**Band gaps of crystals of two elements**

The table lists band gaps for 13 crystals of two elements, calculated with DD-RSH-CAM in VASP 6.6.1. All crystal structures had been relaxed with r2SCAN+D3(BJ) before these calculations. Unlike the other columns, the mean atomic mass is fixed by the formula alone.

```
crystal           mean atomic mass (u)  band gap (eV)
CO2 (R-3c)                          15           12.4
CS2 (Pbcn)                          25            5.2
Se2C (Pnma)                         57            4.1
Se2C (R-3c)                         57            3.9
BeTe (P-3m1)                        68            2.8
SnS2 (CdI2 type)                    61            2.7
GaS (R-3m)                          51            2.7
SnS2 (P6_3mc)                       61            2.4
Te2C (R-3c)                         89            1.9
HfS2 (CdI2 type)                    81            1.9
Te2C (Pnma)                         89            1.7
Te2C (Pbcn)                         89            1.6
PtS2 (CdI2 type)                    86            0.9
```

- No crystal in the table exceeds CO2 in band gap (12.4 eV), and none falls below PtS2 (0.9 eV).
- Sorting by mean atomic mass roughly reverses the order by band gap, with smaller band gaps mostly among crystals of higher mean atomic mass.
- The tendency fails for Te2C (R-3c) compared with PtS2. Its mean atomic mass is higher (89 u against 86 u), but its band gap is larger (1.9 eV against 0.9 eV).